The table lists the change in volume per atom and distance to the site's neighbours of 17 point defects in crystals that contain aluminium, calculated with PET-MAD-S 1.6 in UPET 0.3.1.

```
crystal,crystal structure,defect,change in volume (%),mean distance to neighbours (Å)
MgAl3,Cmmm,"Pb-doped, cell of 32 atoms",2.84,3.031
ZrAl3,I4/mmm,8.33% Ga,-0.31,2.928
AlGaIn2Sb4,Pmm2,"Pb-doped, cell of 32 atoms",0.91,2.923
Al3GaIn2Sb6,Cm,16.7% Te,1.22,2.865
Ta3Al5,P4/mmm,10% Si,-1.18,2.842
Al5Mo3,Pmmm,8.33% Nb,0.62,2.828
AlRu,P4/mmm,"Ir-doped, +3% biaxial strain in the (001) plane, cell of 32 atoms",0.12,2.790
Al2CuRu,P4/mmm,"Ga-doped, cell of 32 atoms",0.09,2.750
AlGa3Sb2As2,P3m1,"Te-doped, cell of 32 atoms",0.51,2.720
Al6CoNiCu2,P3m1,"Au-doped, cell of 30 atoms",1.70,2.658
AlRh,CsCl type,12.5% Pt,1.13,2.616
Al2Ru,Fddd,6.25% Si,-0.54,2.614
Al3InSb2AsP,Pmm2,"S-doped, cell of 32 atoms",-0.47,2.543
Sc2AlN3,I4/mmm,6.67% Se,9.50,2.486
AlCo,CsCl type,"Ge-doped, cell of 32 atoms",0.22,2.426
Al4GaB3P8,Cm,12.5% Si,0.99,2.247
MgAl3B8,P6/mmm,12.5% C,2.57,1.731
```

No crystal in the table exceeds the change in volume per atom of Sc2AlN3 with 6.67% Se, 9.50 %, and none falls below that of Ta3Al5 with 10% Si, −1.18 %. No consistent trend connects the changes in volume per atom to the distances to the site's neighbours in this set.